Crystals with the cubic perovskite structure: lattice parameters a

This record gives calculated lattice parameters a for 18 crystals with the cubic perovskite structure. The calculations were run in VASP with PBE. The mean atomic mass listed was obtained from the formula of each crystal.

```
crystal  a (Å)  mean atomic mass (u)
NaYbF3    4.12                 50.61
LiWS3     4.25                 57.39
MoBrF3    4.58                 46.57
CrGaPd3   4.59                 88.20
TlRuS3    4.71                 80.33
MnCrSe3   4.76                 68.77
RuWAs3    4.81                101.94
MgReSe3   4.95                 89.49
ZrHfSe3   5.11                101.33
CaDyAs3   5.20                 85.47
ScTiTe3   5.32                 95.12
RbCrBr3   5.39                 75.44
PtSiPb3   5.41                168.95
TlCuI3    5.55                129.73
KEuCu3    5.58                 76.34
CsSnBr3   5.90                 98.27
KAlPb3    5.96                137.54
CsSnI3    6.27                126.46
```

Crystals with a higher mean atomic mass generally had a larger lattice parameter a as well. RuWAs3 and KEuCu3 went against this trend. RuWAs3 had the higher mean atomic mass of the two (101.94 u against 76.34 u), yet its lattice parameter a was smaller: 4.81 Å against 5.58 Å. The lattice parameter a ranged from 4.12 Å for NaYbF3 to 6.27 Å for CsSnI3.